### Density and volume per atom of crystals of space group Fm-3m, calculated values

The following table gives the density and volume per atom for 7 crystals of space group Fm-3m. These values come from r2SCAN calculations carried out in VASP. No calculation enters the mean atomic mass, which is fixed by the chemical formula.

<table>
<tr><th>crystal</th><th>density (g/cm³)</th><th>mean atomic mass (u)</th><th>volume per atom (Å³)</th></tr>
<tr><td>Ca3Y</td><td>2.2</td><td>52</td><td>39.20</td></tr>
<tr><td>Sr3Ca</td><td>2.5</td><td>76</td><td>51.00</td></tr>
<tr><td>Cs2AgSbBr6</td><td>4.6</td><td>97</td><td>35.45</td></tr>
<tr><td>Si3Sn</td><td>4.7</td><td>51</td><td>18.01</td></tr>
<tr><td>Cs2AgBiBr6</td><td>4.8</td><td>106</td><td>36.49</td></tr>
<tr><td>Ni3Si</td><td>8.1</td><td>51</td><td>10.48</td></tr>
<tr><td>LuH3</td><td>9.5</td><td>44</td><td>7.78</td></tr>
</table>

Crystals with a larger volume per atom tend to have a lower density. The trend does not hold for Sr3Ca and Ca3Y. Although the volume per atom of Sr3Ca is larger (51.00 Å³ compared with 39.20 Å³), its density is higher, at 2.5 g/cm³ against 2.2 g/cm³. Despite occupying more volume per atom, Sr3Ca has the higher density. Its atoms are heavier on average, at 76 u compared with 52 u for Ca3Y. The volume per atom spans from 7.78 Å³ for LuH3 to 51.00 Å³ for Sr3Ca.